**Films with (010) faces: ionisation energy and band gap**

Calculations with PBEsol, carried out in GPAW, provide the ionisation energy and band gap of the 13 films with (010) faces listed in the table below.

| crystal | crystal structure | film | ionisation energy (eV) | band gap (eV) |
|---|---|---|---|---|
| Zn3SeS2(010) | Imm2 | 17.3 Å | 5.76 | 1.879 |
| Ca2ClF3(010) | – | 7 Å, Cl at the surface | 8.03 | 6.005 |
| Ba2LaSbO6(010) | C2/m | 9.1 Å | 5.07 | 2.041 |
| ZnCd3Se4(010) | Cm | 4.2 Å | 5.93 | 2.255 |
| BaGa2As2(010) | P2_1/c | 14.8 Å | 3.54 | 0.851 |
| Si3Ge2Sn(010) | Imm2 | 4.0 Å, H-capped | 4.74 | 1.459 |
| SiC(010) | Cm | 5.9 Å | 4.87 | 0.235 |
| B4PN3(010) | Cm | 4.1 Å | 6.15 | 1.559 |
| ZrHfO4(010) | – | 7 Å, O at the surface | 5.85 | 3.487 |
| LiC(010) | Immm | 12.0 Å | 6.21 | 2.611 |
| SiGeAs2O(010) | Cc | 12.7 Å | 5.21 | 0.832 |
| Si4GeC(010) | Cm | 3.6 Å | 5.12 | 0.804 |
| Mg2CdO3(010) | Immm | 8.9 Å | 5.02 | 1.832 |

Crystals with a larger band gap tend to have a higher ionisation energy as well, although the relation is not strict. The tendency does not hold for Ba2LaSbO6(010) and B4PN3(010). The band gap is 2.041 eV for Ba2LaSbO6(010) and 1.559 eV for B4PN3(010), but the ionisation energy of Ba2LaSbO6(010), 5.07 eV, is lower than the 6.15 eV of B4PN3(010). Of the crystals in the table, Ca2ClF3(010) has the highest ionisation energy (8.03 eV) and BaGa2As2(010) the lowest (3.54 eV).